## Longitudinal speed of sound and bulk modulus of crystals of space group R-3m

Table below has 10 crystals of space group R-3m. Columns: longitudinal speed of sound and bulk modulus. All values calculated with PET-MAD-S 1.6 in UPET 0.3.1.

| crystal | longitudinal speed of sound (km/s) | bulk modulus (GPa) |
|---|---|---|
| Zr2Nb2CN3 | 7.5 | 246 |
| ScAlN2 | 10.3 | 219 |
| YTaC2 | 6.4 | 188 |
| TaVSi2 | 5.7 | 152 |
| TiVGe2 | 5.6 | 109 |
| InCuSn | 3.4 | 63 |
| Ge2SeS | 4.6 | 57 |
| Ge2Sn2Se3S | 4.2 | 56 |
| Li4IN | 4.8 | 37 |
| Ca3La3Pb2 | 3.2 | 36 |

Crystals with a higher bulk modulus mostly have a higher longitudinal speed of sound too. Not without exceptions. InCuSn and Li4IN go against this. Bulk modulus: 63 GPa for InCuSn, 37 GPa for Li4IN. Longitudinal speed of sound: 3.4 km/s for InCuSn, 4.8 km/s for Li4IN. So InCuSn has the higher bulk modulus but the lower longitudinal speed of sound. Zr2Nb2CN3 has the highest bulk modulus in the table, 246 GPa. Ca3La3Pb2 has the lowest, 36 GPa.